Computed longitudinal speed of sound, band gap and Poisson's ratio in crystals that contain aluminium

The following table gives the longitudinal speed of sound, band gap and Poisson's ratio of 13 crystals that contain aluminium. Every value in it was calculated with r2SCAN in VASP.

```json
[
  {"crystal": "LaAlHg2 (Heusler)", "longitudinal speed of sound (km/s)": 2.664, "band gap (eV)": 0.00, "Poisson's ratio": 0.478},
  {"crystal": "AlAgS2 (I-42d)", "longitudinal speed of sound (km/s)": 5.019, "band gap (eV)": 2.50, "Poisson's ratio": 0.368},
  {"crystal": "Al2InNi3 (P-3m1)", "longitudinal speed of sound (km/s)": 5.694, "band gap (eV)": 0.00, "Poisson's ratio": 0.322},
  {"crystal": "ScAl2N3 (I-4m2)", "longitudinal speed of sound (km/s)": 9.318, "band gap (eV)": 2.85, "Poisson's ratio": 0.319},
  {"crystal": "Al2CuAsSe2 (I-4m2)", "longitudinal speed of sound (km/s)": 5.211, "band gap (eV)": 1.16, "Poisson's ratio": 0.295},
  {"crystal": "Al2O3 (C2/m)", "longitudinal speed of sound (km/s)": 9.989, "band gap (eV)": 5.57, "Poisson's ratio": 0.265},
  {"crystal": "Al3GaP4 (Pm)", "longitudinal speed of sound (km/s)": 7.550, "band gap (eV)": 1.96, "Poisson's ratio": 0.256},
  {"crystal": "AlAs (zinc blende)", "longitudinal speed of sound (km/s)": 6.078, "band gap (eV)": 1.80, "Poisson's ratio": 0.253},
  {"crystal": "TaAlPb2O6 (P4/mmm)", "longitudinal speed of sound (km/s)": 6.020, "band gap (eV)": 1.86, "Poisson's ratio": 0.252},
  {"crystal": "Y2ScAlN4 (P2/m)", "longitudinal speed of sound (km/s)": 8.162, "band gap (eV)": 0.68, "Poisson's ratio": 0.246},
  {"crystal": "AlN (zinc blende)", "longitudinal speed of sound (km/s)": 10.936, "band gap (eV)": 3.94, "Poisson's ratio": 0.237},
  {"crystal": "TiAlFeCo (F-43m)", "longitudinal speed of sound (km/s)": 7.841, "band gap (eV)": 0.41, "Poisson's ratio": 0.210},
  {"crystal": "Sc2AlN3 (I4/mmm)", "longitudinal speed of sound (km/s)": 10.331, "band gap (eV)": 0.67, "Poisson's ratio": 0.191}
]
```

On the whole, crystals with a higher Poisson's ratio have a lower longitudinal speed of sound, though the rule is not strict. I would point to ScAl2N3 and TaAlPb2O6 as a case that goes against this. Although ScAl2N3 has the higher Poisson's ratio (0.319, compared with 0.252), its longitudinal speed of sound (9.318 km/s) is higher than that of TaAlPb2O6 (6.020 km/s).